Calculated density and volume per atom for crystals that contain terbium

The density and volume per atom in the following table were computed in VASP with PBE, for 11 crystals that contain terbium. The mean atomic mass needs no calculation of this kind, since it follows from the formula of each crystal.

```
crystal  structure  mean atomic mass (u)  density (g/cm³)  volume per atom (Å³)
NaTbC        P-6m2                 64.64             4.29                  25.0
Tb4S        I4/mmm                133.56             6.41                  34.6
Tb3YPb        Cmmm                154.58             7.24                  35.5
Tb4S         Pm-3m                133.56             7.33                  30.3
TbSbO4       F-43m                 57.45             7.66                  12.5
Tb4S         Im-3m                133.56             7.68                  28.9
TbBeC        P-6m2                 59.98             7.96                  12.5
TbO           Cmcm                 87.46             8.21                  17.7
TbHgB4        P2/m                 67.13             9.41                  11.8
TbOsB       P4/mmm                119.99            12.50                  15.9
TbW      CsCl type                171.38            13.10                  21.7
```

There is a general tendency for the mean atomic mass and the volume per atom to rise together, though not in every case. This does not hold for TbOsB and NaTbC. Although TbOsB has a higher mean atomic mass, 119.99 u against 64.64 u, its volume per atom of 15.9 Å³ is smaller than the 25.0 Å³ of NaTbC. Taking the 3 crystals that contain sulfur on their own, their volume per atom averages 31.3 Å³, against 19.1 Å³ for the rest.